For 16 crystals of space group Pmmm, the table gives the density and volume per atom as calculated with PBEsol. The calculations were run in VASP. Unlike the other columns, the mean atomic mass needs no calculation, since it is fixed by the formula alone.

```
crystal,density (g/cm³),mean atomic mass (u),volume per atom (Å³)
Cs2GeSnBr3Cl3,4.0,80,33.22
ZrTiO4,4.8,34,11.60
LiLaGeP2,5.0,56,18.80
Y3Sc4AlN8,5.0,37,12.10
LiLaVAs2,6.0,69,19.04
Ti2SiSn,6.1,61,16.63
ZnInB4,6.2,37,10.03
HfTeHF,6.2,82,21.76
ZrHfSiSnO8,6.6,45,11.40
Zr5TiN6,7.1,49,11.44
Ti2TaPdSi4,7.1,62,14.42
Hf2SiGeO8,7.6,49,10.69
WSiO4,7.9,46,9.66
TiNbW2O8,8.0,53,11.07
HfNbSi2,8.4,82,16.16
MnFeNi3Pd3,10.0,76,12.53
```

The volume per atom ranges from 9.66 Å³ for WSiO4 to 33.22 Å³ for Cs2GeSnBr3Cl3. As a general tendency, the mean atomic mass and the volume per atom rise together: crystals whose mean atomic mass is higher usually have a larger volume per atom. One exception is Hf2SiGeO8 compared with ZrTiO4: its mean atomic mass is higher, 49 u against 34 u, but its volume per atom of 10.69 Å³ is smaller than the 11.60 Å³ of ZrTiO4. If only the 3 crystals that contain germanium are considered, the mean volume per atom is 20.90 Å³. The remaining crystals give a mean of 13.68 Å³.